Table of mean nearest-neighbour distance, ionisation energy, band gap and electron affinity for films with (100) faces that contain phosphorus

For 9 films with (100) faces that contain phosphorus I calculated the mean nearest-neighbour distance, ionisation energy, band gap and electron affinity with PBE in VASP. The results are in the table that follows.

```
crystal          crystal structure    film  mean nearest-neighbour distance (Å)  ionisation energy (eV)  band gap (eV)  electron affinity (eV)
Mg3PN(100)                    Pnma   5.9 Å                               2.1309                    3.96            1.3                     2.6
KLi2PS4(100)                 I-42m  13.0 Å                               2.3043                    5.83            2.5                     3.3
Al3PN2(100)                   Imm2   6.7 Å                               1.9231                    5.49            2.1                     3.4
Ga2AsP(100)                 Pmn2_1   4.0 Å                               2.3425                    5.63            1.9                     3.7
GaIn4As3P2(100)               Imm2   8.5 Å                               2.5582                    4.98            0.9                     4.1
Al2GaAs2P(100)                Imm2   8.0 Å                               2.3939                    5.37            1.2                     4.1
GaIn2As2P(100)               I-4m2   6.3 Å                               2.5471                    4.95            0.5                     4.5
GaPSe4(100)                    I-4  12.0 Å                               2.2613                    5.84            1.3                     4.5
Al4GaP5(100)                   I-4  13.1 Å                               2.3395                    5.56            0.9                     4.7
```

- The data show an inverse link between mean nearest-neighbour distance and band gap, although some crystals may not follow it.
- An example against the trend: KLi2PS4(100) has a larger mean nearest-neighbour distance than Mg3PN(100), 2.3043 Å compared with 2.1309 Å, and still a larger band gap, 2.5 eV compared with 1.3 eV.
- GaIn4As3P2(100) has the largest mean nearest-neighbour distance in the table, at 2.5582 Å, and Al3PN2(100) the smallest mean nearest-neighbour distance, at 1.9231 Å.
- Ga2AsP(100) and Al4GaP5(100) differ little in mean nearest-neighbour distance (2.3425 Å versus 2.3395 Å) and clearly in band gap (1.9 eV versus 0.9 eV).